# Work function, band gap, mean nearest-neighbour distance and surface energy of films that contain strontium

This table contains calculated values of work function, band gap, mean nearest-neighbour distance and surface energy for 14 films that contain strontium. All calculations were done in VASP 6.6.1 using PBEsol.

```
crystal,crystal structure,film,work function (eV),band gap (eV),mean nearest-neighbour distance (Å),surface energy (J/m²)
SrCu2O3(100),Cmmm,5.9 Å,4.09,0.000,1.9994,0.96
SrLaPd4As4(010),C2/m,4.3 Å,4.09,0.000,2.5575,0.95
SrMgCuSb2(11-20),P3m1,4.4 Å,4.03,0.000,2.7053,0.56
SrIn2P2(11-20),P6_3/mmc,6.1 Å,4.00,0.000,2.6001,0.88
SrIn2Pt(001),Cmcm,11.8 Å,3.94,0.000,2.8323,1.00
SrAl2InSb(11-20),P3m1,6.8 Å,3.68,0.000,2.8812,0.56
SrPd2BiP(110),I4mm,6.6 Å,3.63,0.000,2.5609,0.73
SrIn2(10-11),P6_3/mmc,7.6 Å,3.50,0.000,3.0927,0.87
SrSi2(100),I4_1/amd,6.6 Å,3.48,0.000,2.5879,0.94
SrSnP(100),P4/nmm,8.6 Å,3.37,0.000,2.6224,0.77
SrLi4N2(110),I4_1/amd,4.0 Å,2.92,0.000,1.9885,1.44
SrCd(110),CsCl type,14.0 Å,2.90,0.000,3.3720,0.59
SrMg2(10-10),P6_3/mmc,5.6 Å,2.77,0.000,3.2496,0.59
BaSrBi(100),Imm2,7.7 Å,2.53,0.000,3.4643,0.46
```

BaSrBi(100) has the largest mean nearest-neighbour distance (3.4643 Å) and SrLi4N2(110) the smallest (1.9885 Å). A higher surface energy usually goes together with a smaller mean nearest-neighbour distance in this table. This does not hold for SrIn2Pt(001) and SrPd2BiP(110): SrIn2Pt(001) has the higher surface energy of the two, 1.00 J/m² compared with 0.73 J/m², while its mean nearest-neighbour distance of 2.8323 Å is larger than the 2.5609 Å of SrPd2BiP(110). SrIn2(10-11) and SrMgCuSb2(11-20) form another exception. Although SrIn2(10-11) has a higher surface energy than SrMgCuSb2(11-20) (0.87 J/m² and 0.56 J/m²), the mean nearest-neighbour distance of SrIn2(10-11) (3.0927 Å) is larger than that of SrMgCuSb2(11-20) (2.7053 Å).